**Elastic constant C33 and elastic constant C11 computed for a set of crystals that contain tantalum**

Calculations with SevenNet-0 in SevenNet gave the elastic constant C33 and elastic constant C11 of the 12 crystals that contain tantalum listed here.

| crystal | structure | C33 (GPa) | C11 (GPa) |
|---|---|---|---|
| TaWCN | P-6m2 | 633.08 | 486 |
| Hf2TaC3 | I4/mmm | 587.97 | 462 |
| TiTaNbC3 | P-3m1 | 404.49 | 447 |
| Ta5C6 | P6_3/mcm | 370.23 | 391 |
| TaW2Mo | P4/mmm | 335.63 | 357 |
| ErTaC2 | R-3m | 346.54 | 311 |
| TaNbSiC | R3m | 292.65 | 273 |
| TaNbAg2O6 | R-3 | 232.04 | 248 |
| Cs2LuTa2O8 | P4/mmm | 65.97 | 176 |
| Li2Ta3NbAg2O12 | R3 | 187.55 | 170 |
| TaAg4 | I4/m | 112.67 | 138 |
| Ta3Pd8Si | P-6m2 | 272.42 | 102 |

At 486 GPa, TaWCN showed the highest elastic constant C11 of the table. Ta3Pd8Si showed the lowest elastic constant C11, at 102 GPa. As a tendency, the elastic constant C11 was higher for crystals with a higher elastic constant C33. Ta3Pd8Si and Cs2LuTa2O8 did not follow this tendency. Ta3Pd8Si had the higher elastic constant C33 of the two (272.42 GPa against 65.97 GPa), but its elastic constant C11 of 102 GPa was lower than the 176 GPa of Cs2LuTa2O8. Of the entries, 6 contain carbon. Their mean elastic constant C11 was 395 GPa, compared with 198 GPa for the others.